Table of lattice parameter b and density for crystals of space group Amm2 that contain oxygen

Here is what I got for 9 crystals of space group Amm2 that contain oxygen. The table lists their lattice parameter b and density, all calculated with PBE in ABINIT. These results don't settle whether each crystal can be made, and some of them are purely hypothetical.

```json
[
  {"crystal": "HfTiPb2O6", "b (Å)": 5.8140, "density (g/cm³)": 8.778},
  {"crystal": "Sr2HfTiO6", "b (Å)": 5.7624, "density (g/cm³)": 6.160},
  {"crystal": "BaTiO3", "b (Å)": 5.7702, "density (g/cm³)": 5.806},
  {"crystal": "Zn3CdO4", "b (Å)": 6.7262, "density (g/cm³)": 5.790},
  {"crystal": "BaCaZr2O6", "b (Å)": 5.8911, "density (g/cm³)": 5.125},
  {"crystal": "SrTiO3", "b (Å)": 5.5824, "density (g/cm³)": 4.965},
  {"crystal": "TiGeO3", "b (Å)": 5.5868, "density (g/cm³)": 4.431},
  {"crystal": "CaTi2SnO6", "b (Å)": 7.5641, "density (g/cm³)": 4.390},
  {"crystal": "NaNbO3", "b (Å)": 5.6607, "density (g/cm³)": 4.260}
]
```

I get the highest density for HfTiPb2O6, 8.778 g/cm³, and the lowest density for NaNbO3, 4.260 g/cm³. The density tells you little about the lattice parameter b in this table. I don't see a consistent pattern.